Films that contain aluminium: calculated surface energy, electron affinity and band gap

Using VASP 6.6.1 with PBE, the surface energy, electron affinity and band gap were calculated for 10 films that contain aluminium, and the table below presents them side by side.

```
crystal	crystal structure	film	surface energy (J/m²)	electron affinity (eV)	band gap (eV)
Al4SbAs2P(11-20)	R3m	10.2 Å	0.61	4.484	0.5
GaAlSb2(010)	Cm	8.8 Å	0.49	3.950	0.7
AlGaInAs3(010)	Imm2	10.4 Å	0.56	4.150	0.8
AlGaSbAs(010)	Cm	10.5 Å	0.45	4.013	0.8
AlIn4Sb3N2(11-20)	R3m	4.1 Å	0.13	3.898	1.1
AlAuO2(11-20)	P6_3/mmc	5.9 Å	0.95	4.113	1.2
ScAlIn2N4(010)	Cm	6.9 Å	1.30	3.685	1.2
AlP(11-20)	wurtzite	7.8 Å	0.80	3.918	1.9
AlBiO3(11-20)	R3c	5.4 Å	0.73	2.637	2.5
AlN(001)	rock salt	12.2 Å	1.33	1.455	3.3
```

The two ends of the table in band gap are AlN(001), with 3.3 eV, and Al4SbAs2P(11-20), with 0.5 eV, the former having the largest band gap and the latter the smallest band gap. If we order the crystals by band gap, we see that those with a larger band gap mostly have a smaller electron affinity, though not in every case. A counterexample is provided by AlAuO2(11-20), whose band gap of 1.2 eV is larger than the 0.7 eV of GaAlSb2(010), while its electron affinity (4.113 eV) is nevertheless larger than the 3.950 eV of GaAlSb2(010). Among the crystals in the table, 4 contain antimony. Their mean band gap is 0.8 eV, whereas the mean for the others is 1.8 eV.